## Computed density and mean nearest-neighbour distance for a set of crystals of space group Fmm2

Below we give the density and mean nearest-neighbour distance for 12 crystals of space group Fmm2, as calculated with r2SCAN in VASP.

```
crystal	density (g/cm³)	mean nearest-neighbour distance (Å)
Ta2Nb2W	13.850	2.793
TiTaNbAl9	4.989	2.698
VPdPt	13.643	2.678
ZnIn2Te2Se2	5.409	2.572
Ga3InSb2As2	5.482	2.551
AlIn3As2P2	4.739	2.473
Al2Ga2SbAs2P	4.363	2.431
Al3Cu2Rh	6.280	2.421
ZnAg2GeSe2S2	5.181	2.368
ZnAu2GeSe2S2	6.869	2.363
ZnCu2GeSe2S2	5.033	2.312
Ta5V3N8	12.082	2.154
```

The entries do not reveal a consistent dependence of the density on the mean nearest-neighbour distance. For the 3 entries that contain tantalum, the average density comes to 10.307 g/cm³, while the remaining entries average 6.333 g/cm³. These calculations do not show whether all of these crystals can be made, and some of them exist only on paper.